Using VASP with SCAN+rVV10, the refractive index at 193 nm, extinction coefficient at 589 nm, median optical transition energy and refractive index at 589 nm were calculated for 6 crystals that contain sulfur, and the results are collected below. All calculations start from geometries previously relaxed with r2SCAN.

\begin{tabular}{lrrrr}
\hline
crystal & refractive index at 193 nm & extinction coefficient at 589 nm & median optical transition energy (eV) & refractive index at 589 nm \\
\hline
Ca2Ag3AuSi2S8 (P2) & 2.158 & 0.06 & 5.8 & 2.78 \\
CaAgAuSiS4 (C2) & 2.210 & 0.04 & 5.9 & 2.76 \\
CaAg2SiS4 (I222) & 2.220 & 0.03 & 6.0 & 2.77 \\
Ca2AgAu3Si2S8 (P2) & 2.187 & 0.03 & 5.9 & 2.79 \\
CaAu2SiS4 (I222) & 2.155 & 0.02 & 5.8 & 2.82 \\
CuCSN (P6\_3mc) & 1.617 & 0.00 & 5.5 & 2.44 \\
\hline
\end{tabular}

The highest median optical transition energy in the table belongs to CaAg2SiS4 (6.0 eV). The lowest belongs to CuCSN (5.5 eV). Refractive index at 193 nm and median optical transition energy broadly go together in this set, with a higher refractive index at 193 nm usually matched by a higher median optical transition energy.